### Outward shift of the neighbours, defect formation energy and maximum shift of a host atom in gallium vacancies from calculations

Here, 8 gallium vacancies are listed with their outward shift of the neighbours, defect formation energy and maximum shift of a host atom. Each value was computed with SevenNet-0+D3(BJ) in SevenNet.

```
crystal	crystal structure	defect	mean outward shift of neighbours (Å)	defect formation energy (eV)	max. shift of a host atom (Å)
AlGa2N3	P3m1	Ga vacancy (site 1 of 4), cell of 47 atoms	0.28	7.512	0.34
Sc2AlGaN4	I-4	Ga vacancy, cell of 31 atoms	0.25	7.170	0.26
LaGa2BiO6	R3	Ga vacancy (site 1 of 2), cell of 29 atoms	0.18	6.798	0.39
GaAlP2	Pm	Ga vacancy (site 3 of 3), cell of 23 atoms	-0.30	3.024	0.36
Ga3In2P3S3	Pmm2	Ga vacancy (next to 4 P), cell of 32 atoms	-0.31	2.553	0.35
Ga2In2SeS3	P3m1	Ga vacancy (site 1 of 2), +1.5% biaxial strain in the (0001) plane, cell of 31 atoms	0.17	2.408	1.26
Ga4Se3S	Imm2	Ga vacancy (site 1 of 4), cell of 31 atoms	-0.37	1.998	1.26
Ga8TeSe7	P3m1	Ga vacancy (site 7 of 8), cell of 47 atoms	-0.61	1.905	1.19
```

Crystals with a higher defect formation energy tend to have a larger outward shift of the neighbours as well. This is a general trend and not a strict rule. Comparing the Ga vacancy in GaAlP2 and the Ga vacancy in Ga2In2SeS3 shows an exception. The defect formation energy is higher for the Ga vacancy in GaAlP2 (3.024 eV) than for the Ga vacancy in Ga2In2SeS3 (2.408 eV). The outward shift of the neighbours, however, is smaller for the Ga vacancy in GaAlP2 (-0.30 Å) than for the Ga vacancy in Ga2In2SeS3 (0.17 Å). The table spans values of the outward shift of the neighbours from -0.61 Å to 0.28 Å. The top value is found for the Ga vacancy in AlGa2N3. The bottom value is found for the Ga vacancy in Ga8TeSe7.

All defects here carry no charge. The energies refer to atoms exchanged with the pure elements.